# Results for crystals of space group R-3m: density of states near the Fermi level and Fermi velocity

Using Quantum ESPRESSO at the PBEsol level, the density of states near the Fermi level and Fermi velocity were computed for 16 crystals of space group R-3m, and the table below reports them. These calculations start from structures relaxed in a preceding step with PBE. Unlike the other columns, the mean atomic mass comes from the formula of each crystal rather than from the calculations.

| crystal | DOS within 0.2 eV of the Fermi level (states/eV per atom) | mean atomic mass (u) | mean Fermi velocity (×10⁵ m/s) |
|---|---|---|---|
| Al3Ni | 0.318 | 34.9 | 6.616 |
| ZrNbC2 | 0.321 | 52.0 | 6.255 |
| MgZn | 0.387 | 44.8 | 11.398 |
| Mg | 0.399 | 24.3 | 10.255 |
| ZrTiN2 | 0.404 | 41.8 | 6.594 |
| TaVC2 | 0.419 | 64.0 | 4.812 |
| AgPt | 0.419 | 151.5 | 8.112 |
| CuPt | 0.446 | 129.3 | 7.157 |
| TiWN2 | 0.541 | 64.9 | 5.891 |
| ZrMoN2 | 0.544 | 53.8 | 4.817 |
| AuPt | 0.608 | 196.0 | 6.190 |
| IrRu | 0.936 | 146.6 | 6.861 |
| NiAg | 1.095 | 83.3 | 3.020 |
| FeCo2Ni | 1.171 | 58.1 | 2.612 |
| TiCu | 1.241 | 55.7 | 3.244 |
| CoRh | 1.420 | 80.9 | 3.491 |

Of the crystals in the table, CoRh has the highest density of states near the Fermi level, at 1.420 states/eV per atom, and Al3Ni the lowest density of states near the Fermi level, at 0.318 states/eV per atom. In general, a higher density of states near the Fermi level goes along with a lower Fermi velocity in these crystals, with some exceptions. The comparison between IrRu and TaVC2 departs from this pattern, since IrRu has the higher density of states near the Fermi level, 0.936 states/eV per atom against 0.419 states/eV per atom, while its Fermi velocity is higher, 6.861 ×10⁵ m/s against 4.812 ×10⁵ m/s.